### Table of maximum atomic spin moment and distance to the site's neighbours for point defects in crystals that contain titanium

Below are the maximum atomic spin moment and distance to the site's neighbours of 9 point defects in crystals that contain titanium. All values were calculated with PBEsol using the unnamed code.

| crystal | crystal structure | defect | max. spin moment of an atom (μB) | mean distance to neighbours (Å) |
|---|---|---|---|---|
| HfTiPb2O6 | Pmm2 | V-doped, cell of 40 atoms | 0.63 | 1.91 |
| Zr2HfTiO8 | C222 | 25% V | 0.71 | 1.96 |
| HfTiO4 | P2/c | 16.7% Bi | 0.11 | 2.18 |
| TiS | WC type | Mn-doped, cell of 36 atoms | 2.90 | 2.46 |
| TiCo | CsCl type | Fe-doped, cell of 32 atoms | 0.92 | 2.53 |
| TiAlCu2 | Heusler | V-doped, cell of 32 atoms | 0.97 | 2.56 |
| TiAl4Mo | C2/m | Cr-doped, cell of 24 atoms | 1.03 | 2.77 |
| TiVTe4 | – | Bi-doped, sheet, cell of 36 atoms | 1.23 | 2.90 |
| Ti5Ge3 | P6_3/mcm | Mn-doped, cell of 32 atoms | 2.99 | 2.99 |

- Mn-doped Ti5Ge3 comes out on top for distance to the site's neighbours with 2.99 Å, while V-doped HfTiPb2O6 sits at the bottom with 1.91 Å.
- As a rough rule here, the larger the maximum atomic spin moment, the larger the distance to the site's neighbours.
- Compare Mn-doped TiS with V-doped TiAlCu2. The maximum atomic spin moment is larger for Mn-doped TiS (2.90 μB against 0.97 μB), but the distance to the site's neighbours of Mn-doped TiS is smaller (2.46 Å against 2.56 Å).
- Averaged over the 3 crystals that contain oxygen, the distance to the site's neighbours is 2.02 Å. The other crystals average 2.70 Å.